### Mean nearest-neighbour distance and density, computed for crystals that contain chromium

Values of mean nearest-neighbour distance and density for 15 crystals that contain chromium are given below. They were computed with SevenNet using SevenNet-0. Unlike the other columns, mean atomic mass does not come from the calculations but from the formula.

\begin{tabular}{lrrrr}
\hline
crystal & structure & mean nearest-neighbour distance (Å) & mean atomic mass (u) & density (g/cm³) \\
\hline
NaCrS2 & R-3m & 2.54 & 34.78 & 3.18 \\
K2CrAgF6 & Fm-3m & 2.22 & 35.20 & 3.53 \\
Mg2TiCrO6 & P4/mmm & 2.01 & 24.45 & 3.66 \\
TiCrCuS4 & Imma & 2.31 & 41.66 & 3.92 \\
CrCdSe2 & R3m & 2.57 & 80.59 & 4.93 \\
CrSi2 & I4/mmm & 2.49 & 36.06 & 5.02 \\
Cr2SbTe & P-6m2 & 2.78 & 88.34 & 6.79 \\
La2NbCrGe6 & P-3m1 & 2.67 & 85.85 & 7.07 \\
CrGe & P2\_13 & 2.42 & 62.31 & 7.60 \\
Nb2CrFe & P4/mmm & 2.64 & 73.41 & 8.49 \\
HfTiCrN3 & P3m1 & 2.10 & 53.40 & 8.62 \\
ZrHf2Cr3N6 & Amm2 & 2.07 & 57.35 & 9.05 \\
Cr3WN4 & P-6m2 & 2.07 & 49.48 & 9.12 \\
Cr3Pt2W3 & R32 & 2.50 & 137.21 & 15.63 \\
CrPt3 & Cu3Au type & 2.77 & 159.31 & 17.57 \\
\hline
\end{tabular}

- A higher mean atomic mass mostly goes with a larger mean nearest-neighbour distance.
- The tendency does not hold for ZrHf2Cr3N6 compared with NaCrS2. Although ZrHf2Cr3N6 has the higher mean atomic mass (57.35 u, against 34.78 u for NaCrS2), its mean nearest-neighbour distance of 2.07 Å is smaller than the 2.54 Å of NaCrS2.
- Likewise, HfTiCrN3 (mean atomic mass 53.40 u, mean nearest-neighbour distance 2.10 Å) and CrSi2 (mean atomic mass 36.06 u, mean nearest-neighbour distance 2.49 Å) do not follow the tendency: HfTiCrN3 has the higher mean atomic mass, but its mean nearest-neighbour distance is smaller.
- The largest value of mean nearest-neighbour distance belongs to Cr2SbTe (2.78 Å), the smallest to Mg2TiCrO6 (2.01 Å).